Here we compare 10 crystals of space group I4/m that contain oxygen. For each, the table gives the band gap and formation energy. These were calculated with LDA, using SIESTA.

| crystal | band gap (eV) | formation energy (eV/atom) |
|---|---|---|
| Sr2ZrSnO6 | 4.0 | −3.31 |
| Sr2ZrHfO6 | 3.9 | −3.86 |
| Ca2TaBiO6 | 2.5 | −2.88 |
| Sr2LiReO6 | 1.9 | −2.94 |
| Sr2SnPbO6 | 0.8 | −2.41 |
| TiAlBi2O6 | 0.0 | −2.48 |
| AlFeBi2O6 | 0.0 | −1.98 |
| MnAlBi2O6 | 0.0 | −2.07 |
| AlRuBi2O6 | 0.0 | −1.84 |
| Sr2RuSnO6 | 0.0 | −2.41 |

Crystals with a higher formation energy mostly have a smaller band gap. This is a tendency, not a strict rule. An exception appears with Sr2SnPbO6 and TiAlBi2O6. Of the two, Sr2SnPbO6 has the higher formation energy: −2.41 eV/atom versus −2.48 eV/atom. Its band gap, however, is larger: 0.8 eV versus 0.0 eV. The 4 crystals that contain aluminium have a mean band gap of 0.0 eV. The others have a mean of 2.2 eV.

A caution applies here. The calculations say nothing about whether each crystal can be made. Some are known only on paper.